### Results for crystals of space group Im-3m: densities of states near the Fermi level

This table collects calculated densities of states near the Fermi level for 7 crystals of space group Im-3m, obtained with PBEsol in FLEUR. These calculations start from structures relaxed with another method, r2SCAN. The column for mean atomic mass is derived from the formula alone.

```
crystal	DOS within 0.2 eV of the Fermi level (states/eV per atom)	mean atomic mass (u)
Ti3Mo5	1.317	77.9
Y3ScCu4	0.650	70.7
MnGa4Ir3	0.552	113.8
Ta3Mo5	0.508	127.8
Ta3W5	0.488	182.8
Ga4CoIr3	0.409	114.3
Hg4Pt	0.196	199.5
```

Crystals with a higher mean atomic mass mostly have a lower density of states near the Fermi level, though not without exception. The tendency does not hold for Ti3Mo5 and Y3ScCu4. With 77.9 u against 70.7 u, Ti3Mo5 leads in mean atomic mass, while its density of states near the Fermi level of 1.317 states/eV per atom is higher than the 0.650 states/eV per atom of Y3ScCu4. Of all entries, Ti3Mo5 has the highest density of states near the Fermi level, 1.317 states/eV per atom, and Hg4Pt the lowest, 0.196 states/eV per atom.